Below are maximum zone-centre phonon frequency without LO shift, mean nearest-neighbour distance, shear modulus and bulk modulus for 10 crystals of space group Cmmm. They come from calculations with PET-OMAD-S, carried out in UPET.

| crystal | max. phonon at Γ, no LO shift (cm⁻¹) | mean nearest-neighbour distance (Å) | shear modulus (GPa) | bulk modulus (GPa) |
|---|---|---|---|---|
| WSi3O8 | 874.4 | 1.809 | 160 | 276 |
| TaMo3 | 248.2 | 2.704 | 82 | 239 |
| NbWMo2 | 240.7 | 2.714 | 86 | 238 |
| WMoSi4 | 419.6 | 2.591 | 164 | 209 |
| TaW3Si8 | 405.0 | 2.615 | 157 | 205 |
| VGaO4 | 790.8 | 1.873 | 92 | 193 |
| ZrTi2TaSi4 | 377.9 | 2.620 | 43 | 138 |
| W2MoS9 | 454.1 | 2.322 | 35 | 74 |
| Cd2SnPbS4 | 250.4 | 2.780 | 26 | 64 |
| Cs2Ca2BrCl5 | 265.2 | 2.905 | 14 | 25 |

In most pairs of crystals, the one with the higher bulk modulus also has the higher shear modulus. The tendency does not hold for TaMo3 and TaW3Si8. Although TaMo3 has the higher bulk modulus, 239 GPa compared with 205 GPa, its shear modulus of 82 GPa is lower than the 157 GPa of TaW3Si8. WMoSi4 has the highest shear modulus here, at 164 GPa, and Cs2Ca2BrCl5 the lowest, at 14 GPa. The mean shear modulus is 131 GPa for the 4 crystals that contain silicon and 56 GPa for the rest.